### A comparison of density, mean nearest-neighbour distance and formation energy across crystals of space group I-4m2

The following table lists 17 crystals of space group I-4m2 together with their density, mean nearest-neighbour distance and formation energy, values that were obtained from LDA calculations carried out in CP2K.

```
crystal,density (g/cm³),mean nearest-neighbour distance (Å),formation energy (eV/atom)
GeSn,7.203,2.8045,0.19
MgGaCu2,6.784,2.6385,-0.06
YSc2InN4,6.013,2.2189,-1.69
SiSn,5.926,2.7262,0.36
SnBiSbS4,5.602,2.7415,-0.29
In5As4P,5.549,2.5949,-0.21
Ga2InAs3,5.533,2.4740,-0.27
AlIn2Sb3,5.407,2.7242,-0.13
AlIn2As3,5.182,2.5322,-0.29
In3AsP2,5.167,2.5489,-0.21
LaYV2O8,4.627,1.8101,-3.29
Si4Ge5Sn,4.530,2.4028,0.06
Y2VPO8,4.416,1.7276,-3.34
AlIn2P3,4.183,2.4433,-0.35
YInMoGeS8,3.746,2.2725,-0.69
Mg4SbNCl2,3.291,2.3966,-0.93
Si4C,2.711,2.0997,0.26
```

As a rough tendency, rather than a strict rule, the density is higher for those crystals whose mean nearest-neighbour distance is larger. The comparison between In3AsP2 and YSc2InN4 does not fit this picture. The mean nearest-neighbour distance of In3AsP2 is 2.5489 Å, larger than the 2.2189 Å of YSc2InN4, but the density of In3AsP2 is lower, at 5.167 g/cm³ compared with 6.013 g/cm³. Another case runs against the trend. Although the mean nearest-neighbour distance of Mg4SbNCl2 is larger than that of LaYV2O8 (2.3966 Å versus 1.8101 Å), the density of Mg4SbNCl2 is lower, at 3.291 g/cm³ compared with 4.627 g/cm³. A steady rise in the mean nearest-neighbour distance is found along AlIn2P3 2.4433 Å, AlIn2As3 2.5322 Å, AlIn2Sb3 2.7242 Å, where one element is exchanged for the next one down its group. Of all the crystals listed, GeSn shows the largest mean nearest-neighbour distance (2.8045 Å), while the smallest mean nearest-neighbour distance belongs to Y2VPO8 (1.7276 Å).